### Crystals of space group R-3m that contain oxygen: calculated band gaps

The band gaps of 10 crystals of space group R-3m that contain oxygen have been calculated with PBE, using Elk. The results are collected in the following table. Prior to these calculations, all structures were relaxed with PBEsol. The values of mean atomic mass were obtained from the formula, not from the calculations.

```json
[
  {"crystal": "InAgO2", "mean atomic mass (u)": 63.7, "band gap (eV)": 0.368},
  {"crystal": "LiWO2", "mean atomic mass (u)": 55.7, "band gap (eV)": 0.000},
  {"crystal": "ZnCuO2", "mean atomic mass (u)": 40.2, "band gap (eV)": 0.000},
  {"crystal": "NiO", "mean atomic mass (u)": 37.3, "band gap (eV)": 0.934},
  {"crystal": "LiMoO2", "mean atomic mass (u)": 33.7, "band gap (eV)": 0.000},
  {"crystal": "V2CO", "mean atomic mass (u)": 32.5, "band gap (eV)": 0.000},
  {"crystal": "AlCuO2", "mean atomic mass (u)": 30.6, "band gap (eV)": 1.958},
  {"crystal": "MgZnO2", "mean atomic mass (u)": 30.4, "band gap (eV)": 2.664},
  {"crystal": "NaScO2", "mean atomic mass (u)": 25.0, "band gap (eV)": 4.099},
  {"crystal": "LiAlO2", "mean atomic mass (u)": 16.5, "band gap (eV)": 6.463}
]
```

Where the band gap is larger, the mean atomic mass is mostly lower. An exception is found in InAgO2 and LiMoO2: the band gap of InAgO2 is larger (0.368 eV against 0.000 eV), yet its mean atomic mass is higher (63.7 u against 33.7 u).